# Computed minimum direct gaps across crystals of space group Cmcm

Here are calculated values for 13 crystals of space group Cmcm, covering minimum direct gaps, obtained with PBE0@PBE using GPAW. The crystal structures were relaxed beforehand with PBE. Unlike the other columns, the mean atomic mass is simply worked out from the formula.

```json
[
  {"crystal": "Si", "mean atomic mass (u)": 28.09, "minimum direct gap (eV)": 1.8},
  {"crystal": "SrPbO3", "mean atomic mass (u)": 68.56, "minimum direct gap (eV)": 2.7},
  {"crystal": "CaBi2O4", "mean atomic mass (u)": 74.58, "minimum direct gap (eV)": 2.9},
  {"crystal": "ZnSn2O5", "mean atomic mass (u)": 47.85, "minimum direct gap (eV)": 3.4},
  {"crystal": "MgSn2O5", "mean atomic mass (u)": 42.71, "minimum direct gap (eV)": 4.1},
  {"crystal": "TaSbO5", "mean atomic mass (u)": 54.67, "minimum direct gap (eV)": 4.8},
  {"crystal": "Zr3N2O3", "mean atomic mass (u)": 43.71, "minimum direct gap (eV)": 5.2},
  {"crystal": "Hf3N2O3", "mean atomic mass (u)": 76.44, "minimum direct gap (eV)": 5.5},
  {"crystal": "La3NbO7", "mean atomic mass (u)": 56.51, "minimum direct gap (eV)": 5.6},
  {"crystal": "LiNbO3", "mean atomic mass (u)": 29.57, "minimum direct gap (eV)": 6.1},
  {"crystal": "AgBF4", "mean atomic mass (u)": 32.45, "minimum direct gap (eV)": 6.2},
  {"crystal": "MgHf2O5", "mean atomic mass (u)": 57.66, "minimum direct gap (eV)": 7.2},
  {"crystal": "NaBF4", "mean atomic mass (u)": 18.30, "minimum direct gap (eV)": 11.0}
]
```

In this table the mean atomic mass and the minimum direct gap show no clear relation to each other.